Below are 8 films with (001) faces. For each, the table gives density of states near the Fermi level, surface energy and mean nearest-neighbour distance as calculated with r2SCAN in the unnamed plane-wave code.

```
crystal,crystal structure,film,DOS within 0.2 eV of the Fermi level (states/eV per atom),surface energy (J/m²),mean nearest-neighbour distance (Å)
CuAsS(001),Pnma,8.0 Å,0.54,1.07,2.20
TiSe(001),Pnma,15.7 Å,0.65,1.13,2.54
PtSi(001),Pnma,5.9 Å,0.50,1.58,2.45
Ta4N5(001),I4/m,6.4 Å,0.30,1.61,2.06
Ti2AlO5(001),Cmcm,4.8 Å,0.56,1.62,1.81
Pd(001),fcc,13.7 Å,2.03,1.74,2.75
TiSiGe(001),C2/c,8.7 Å,0.64,1.79,2.51
NiSi(001),Pnma,13.8 Å,0.39,2.07,2.26
```

There is a tendency here. Crystals with a higher density of states near the Fermi level usually have a larger mean nearest-neighbour distance. An example that breaks the trend is Ti2AlO5(001), whose density of states near the Fermi level of 0.56 states/eV per atom is higher than the 0.39 states/eV per atom of NiSi(001), but whose mean nearest-neighbour distance of 1.81 Å is smaller than the 2.26 Å of NiSi(001). The density of states near the Fermi level of Pd(001) is 2.03 states/eV per atom, the highest here. The density of states near the Fermi level of Ta4N5(001) is 0.30 states/eV per atom, the lowest here.